So far I have finished 16 crystals of space group P4/mmm. The table shows their elastic constant C11, Poisson's ratio and volume per atom, all calculated with MACE-MPA-0 in MACE.

```
crystal     C11 (GPa)  Poisson's ratio  volume per atom (Å³)
NbCrN2            306             0.39                10.028
NbVC2             522             0.26                10.282
ZrHf5N6           437             0.30                11.749
NaTi2BiO6         287             0.29                11.894
Ca2Cr2O5          226             0.33                12.418
V13Co3            294             0.36                12.781
Mg2ZrHfO6         251             0.36                13.778
NiCu2Hg           157             0.33                13.925
TiCu              129             0.37                14.430
YBi2ClO4          162             0.32                17.358
NaEuGa6            62             0.26                20.555
Al2TeS             92             0.27                21.809
ZnCuTe2            84             0.32                22.196
Y3Zn2Au            99             0.28                23.136
SrLi4Se2I2         39             0.31                28.955
BaSrBi5Sb          53             0.37                33.225
```

I looked for a trend between volume per atom and Poisson's ratio but found none that is clear in these data.